The table holds calculated degree of spin polarisation near the Fermi level, net spin moment per atom and density of states near the Fermi level of 8 crystals of space group Pmmm. Method: PBEsol. Program: VASP 6.6.1.

| crystal | degree of spin polarisation (%) | net moment per atom (μB) | DOS within 0.2 eV of the Fermi level (states/eV per atom) |
|---|---|---|---|
| Ni3Au | 76.10 | 0.419 | 1.5 |
| CoCuPdPt | 71.91 | 0.656 | 1.3 |
| FeCoPdRu | 11.87 | 0.993 | 1.3 |
| CoCu2Pt | 70.94 | 0.511 | 1.1 |
| CoIr3 | 4.70 | 0.308 | 1.1 |
| ErTiC4 | 69.83 | 0.397 | 0.9 |
| Fe2CoAu | 53.48 | 1.708 | 0.7 |
| Al4Co2NiAg | 2.68 | 0.118 | 0.4 |

A higher degree of spin polarisation near the Fermi level mostly goes with a higher density of states near the Fermi level. Compare CoCu2Pt and FeCoPdRu. For CoCu2Pt, the degree of spin polarisation near the Fermi level is 70.94 %, for FeCoPdRu it is 11.87 %. So the degree of spin polarisation near the Fermi level of CoCu2Pt is higher. But the density of states near the Fermi level of CoCu2Pt, 1.1 states/eV per atom, is lower than that of FeCoPdRu, 1.3 states/eV per atom. Fe2CoAu and CoIr3 form a further exception. Fe2CoAu has the higher degree of spin polarisation near the Fermi level (53.48 %, with 4.70 % for CoIr3). Its density of states near the Fermi level is nevertheless lower (0.7 states/eV per atom, with 1.1 states/eV per atom for CoIr3).